# Crystals that contain cadmium: mean nearest-neighbour distance and band gap

The mean nearest-neighbour distance and band gap given here for 10 crystals that contain cadmium are computed values. They come from HSE06 calculations carried out with the unnamed plane-wave code.

| crystal | mean nearest-neighbour distance (Å) | band gap (eV) |
|---|---|---|
| La2CdSiO6 (R-3) | 1.96 | 5.51 |
| Sr3CdO4 (Pm-3m) | 2.52 | 1.86 |
| CdTe (zinc blende) | 2.84 | 1.50 |
| CdSe (zinc blende) | 2.66 | 1.47 |
| CdSiAs2 (I-42d) | 2.44 | 1.42 |
| CdCuAgGeTe4 (I-4) | 2.65 | 0.62 |
| CdSe (rock salt) | 2.84 | 0.35 |
| CdHgO2 (P4/mmm) | 2.38 | 0.00 |
| CdRe3Ge2 (P6/mmm) | 2.62 | 0.00 |
| Mn2CdReGe2 (Cccm) | 2.61 | 0.00 |

Band gap and mean nearest-neighbour distance show no clear relation in this table.

Some of these crystals exist only on paper. Calculations of this kind do not show whether all of them can be made.